Calculated minimum direct gaps of crystals that contain aluminium

For 13 crystals that contain aluminium, the minimum direct gaps were calculated with LDA, using GPAW. The results are collected in the following table. Relaxation of the crystal structures had been carried out earlier, with PBE+D3(BJ). The mean atomic mass listed in the table followed from the formula alone, not from the calculations.

```
crystal,structure,minimum direct gap (eV),mean atomic mass (u)
Al2SeS2,P-3m1,0.21,39.41
Al2CdSiO6,P-3m1,0.42,29.05
AlSb2AsP2,Cm,0.45,67.90
Al2Ga5InSe8,P3m1,0.71,71.82
AlPSe4,I222,1.16,62.31
Li3AlGa2S6,C2,1.44,31.63
AlB3P2N2,Imm2,1.74,18.67
AlPS4,I222,2.37,31.03
AlPS4,P-42c,2.63,31.03
AlB3N4,Imm2,2.67,14.43
AlB3N4,Pmm2,2.71,14.43
AlB5N6,P-62m,3.69,13.76
AlPO4,I-42m,5.44,20.33
```

Where the mean atomic mass was higher, the minimum direct gap was mostly smaller. This did not hold for Al2Ga5InSe8 and Al2SeS2. The mean atomic mass of Al2Ga5InSe8 was higher (71.82 u against 39.41 u), while its minimum direct gap was larger (0.71 eV against 0.21 eV). The 3 crystals that contain selenium had a mean minimum direct gap of 0.69 eV, the others one of 2.36 eV. Among the crystals of the table, AlPO4 had the largest minimum direct gap, at 5.44 eV, and Al2SeS2 the smallest, at 0.21 eV.